## Work function and mean nearest-neighbour distance of films that contain silver

For 8 films that contain silver, the work function and mean nearest-neighbour distance were calculated with PBEsol in the unnamed code and collected in the table below.

| crystal | crystal structure | film | work function (eV) | mean nearest-neighbour distance (Å) |
|---|---|---|---|---|
| ScAgGe(10-10) | P-62m | 9.8 Å | 4.4 | 2.67 |
| CuAg2Sn(010) | P2_1/m | 6.9 Å | 4.5 | 2.73 |
| Y4InAgHg2(11-20) | R-3m | 12.9 Å | 3.7 | 3.08 |
| BaMgAgGe2(100) | I-4m2 | 4.5 Å | 2.9 | 2.72 |
| AgAu4(10-11) | R-3m | 5.0 Å | 5.1 | 2.75 |
| Ni2Ag2Au(100) | – | 8 Å, Au at the surface | 5.1 | 2.55 |
| V8Ag5Pd5(001) | – | 7 Å, Ag at the surface | 4.4 | 2.50 |
| InNiAg(100) | I4mm | 6.3 Å | 4.3 | 2.58 |

The table showed no evident trend linking the work function to the mean nearest-neighbour distance.